Films with (100) faces that contain palladium, calculated mean nearest-neighbour distance, surface energy and work function

Each row gives mean nearest-neighbour distance, surface energy and work function for one of 12 films with (100) faces that contain palladium. The values come from PBE calculations in the unnamed code.

| crystal | crystal structure | film | mean nearest-neighbour distance (Å) | surface energy (J/m²) | work function (eV) |
|---|---|---|---|---|---|
| GdPd2P2(100) | I4/mmm | 4.1 Å | 2.480 | 1.12 | 4.0 |
| NiPdSi2(100) | Pmn2_1 | 5.1 Å | 2.300 | 1.40 | 4.5 |
| PdSe2(100) | Pbca | 12.6 Å | 2.481 | 0.22 | 4.9 |
| NiPdSiGe(100) | Pmn2_1 | 3.5 Å | 2.271 | 1.14 | 4.6 |
| Hf4CdPd(100) | C2/m | 5.9 Å | 2.904 | 2.65 | 3.8 |
| AuPdSn8(100) | C222 | 6.6 Å | 2.798 | 0.39 | 3.9 |
| Ba2PdO3(100) | Immm | 7.7 Å | 2.190 | 0.82 | 2.0 |
| PdPt5Si3(100) | C2 | 18.4 Å | 2.451 | 1.34 | 5.2 |
| PdPtGe2(100) | Pmn2_1 | 3.7 Å | 2.549 | 0.75 | 4.8 |
| Ag3Pd(100) | I4/mmm | 8.2 Å | 2.827 | 0.97 | 4.5 |
| NiPdGe2(100) | Pmn2_1 | 5.4 Å | 2.384 | 1.11 | 4.4 |
| GdPdRuSi2(100) | I-4m2 | 8.2 Å | 2.519 | 1.74 | 4.0 |

Knowing the work function of a crystal here says little about its surface energy.